The band gap and effective hole mass of crystals that contain zinc

The values in the table were not taken from experiment but calculated with PBE in CP2K: they gave the band gap and effective hole mass of 9 crystals that contain zinc.

\begin{tabular}{lrr}
\hline
crystal & band gap (eV) & hole mass (mₑ) \\
\hline
Zn3P2O8 (C2/c) & 3.40 & 3.37 \\
K2ZrZnO4 (F-43m) & 1.83 & 3.30 \\
V2ZnCdO7 (C2/m) & 2.16 & 2.62 \\
ZrZnCu2S4 (I-42m) & 1.01 & 1.98 \\
Mg4ZnCdO6 (P-3m1) & 1.90 & 1.35 \\
Mg3Zn2S5 (Immm) & 1.20 & 0.72 \\
Zn4CdS5 (R3m) & 1.46 & 0.52 \\
ZnPbTe2 (R3m) & 0.54 & 0.37 \\
Zn5Te3Se2 (R3m) & 0.47 & 0.18 \\
\hline
\end{tabular}

On the whole, the band gap was larger where the effective hole mass was larger. For ZrZnCu2S4 compared with Zn4CdS5, the tendency was reversed. The effective hole mass was 1.98 mₑ against 0.52 mₑ, while the band gap was 1.01 eV against 1.46 eV, so ZrZnCu2S4 had the larger effective hole mass and still the smaller band gap. For the 4 entries that contain oxygen, the mean band gap came to 2.32 eV, whereas the other entries gave 0.94 eV. Reading down the column, we found the largest band gap for Zn3P2O8 (3.40 eV) and the smallest band gap for Zn5Te3Se2 (0.47 eV). Whether all of these crystals can actually be made was not settled by the calculations, and some of them exist only on paper.